# Calculated mean nearest-neighbour distance and surface energy of films with (010) faces

Using MACE 0.3.16 with MACE-MPA-0, we calculated the mean nearest-neighbour distance and surface energy of 12 films with (010) faces. The table summarizes the values.

| crystal | crystal structure | film | mean nearest-neighbour distance (Å) | surface energy (J/m²) |
|---|---|---|---|---|
| Al4As3P(010) | Cm | 4.0 Å | 2.37 | 0.640 |
| CsCN(010) | Amm2 | 8.6 Å | 1.89 | 0.188 |
| FeAsS(010) | P2_1/c | 8.4 Å | 2.20 | 1.067 |
| Mg3Zn2O5(010) | Immm | 6.4 Å | 2.13 | 0.754 |
| NiPt3Si4(010) | P2_1/m | 5.3 Å | 2.35 | 1.475 |
| HfTiCrN3(010) | Imm2 | 6.5 Å | 2.10 | 1.266 |
| SrSnS3(010) | Pnma | 7.7 Å | 2.52 | 0.385 |
| NiGe(010) | Pnma | 5.1 Å | 2.35 | 1.370 |
| Co2Rh(010) | Immm | 7.2 Å | 2.46 | 2.328 |
| TiRuO4(010) | Cmmm | 6.6 Å | 1.90 | 0.341 |
| FeB4(010) | Pnnm | 10.5 Å | 1.74 | 3.067 |
| Ta2O5(010) | Pmmn | 19.5 Å | 1.94 | 0.691 |

The surface energy ranges from 0.188 J/m² for CsCN(010) to 3.067 J/m² for FeB4(010). The surface energy does not follow the mean nearest-neighbour distance in any clear way across this set.